Calculated layer spacing and energy above the bulk (method PBE+D3(BJ), code VASP) are tabulated for 8 sheets that contain sulfur.

| crystal | form | layer spacing (Å) | energy above the bulk (J/m²) |
|---|---|---|---|
| ZnAl2S4 | 2 layers | 11.789 | 0.86 |
| TaTeS | 2 layers | 6.340 | 0.65 |
| LuNbS6 | 2 layers | 9.018 | 0.50 |
| Hf3Te2SeS3 | 2 layers | 6.210 | 0.43 |
| GaTlS2 | 4 layers | 7.887 | 0.42 |
| TaInSe2S2 | 3 layers | 5.857 | 0.40 |
| Sn5Se3S7 | 2 layers | 5.901 | 0.36 |
| As2S3 | 2 layers | 4.831 | 0.35 |

A larger layer spacing mostly goes with a higher energy above the bulk. LuNbS6 has a larger layer spacing than TaTeS, 9.018 Å against 6.340 Å, but a lower energy above the bulk, 0.50 J/m² against 0.65 J/m². This runs against the trend. The 3 crystals that contain selenium have a mean layer spacing of 5.989 Å. For the others, the mean is 7.973 Å. The largest layer spacing belongs to ZnAl2S4 and the smallest layer spacing to As2S3.